**Results for point defects in crystals that contain nitrogen: maximum gap near the Fermi level and distance to the site's neighbours**

The maximum gap near the Fermi level and distance to the site's neighbours of 10 point defects in crystals that contain nitrogen were computed at the r2SCAN level with the unnamed plane-wave code. The table below gives the results.

```
crystal,crystal structure,defect,max. gap near the Fermi level (eV),mean distance to neighbours (Å)
GaN,wurtzite,"Bi-doped, cell of 36 atoms",1.146,2.2817
AlN,rock salt,6.25% C,5.000,2.0247
YAl2N3,P2_1/m,"C-doped, cell of 24 atoms",1.569,2.2668
NbN,I4_1md,"Ti-doped, cell of 36 atoms",0.513,2.2183
Sc4In3N7,C2/m,8.33% Pb,1.125,2.4095
ScAl2InN4,I-4,"Y-doped, cell of 32 atoms",2.662,2.2177
HfSi2N4,Cc,4.17% O,2.160,1.7315
ScInN2,P3m1,11.1% Ti,1.984,1.9446
BN,wurtzite,"Ga-doped, cell of 72 atoms",5.711,1.7916
YGa2N3,P3m1,"Al-doped, cell of 24 atoms",1.823,1.9519
```

Sc4In3N7 with 8.33% Pb had the largest distance to the site's neighbours, at 2.4095 Å, and HfSi2N4 with 4.17% O the smallest, at 1.7315 Å. The distance to the site's neighbours mostly fell as the maximum gap near the Fermi level rose across the table. Against this, Bi-doped GaN had a larger maximum gap near the Fermi level than Ti-doped NbN (1.146 eV and 0.513 eV), while its distance to the site's neighbours was larger (2.2817 Å and 2.2183 Å).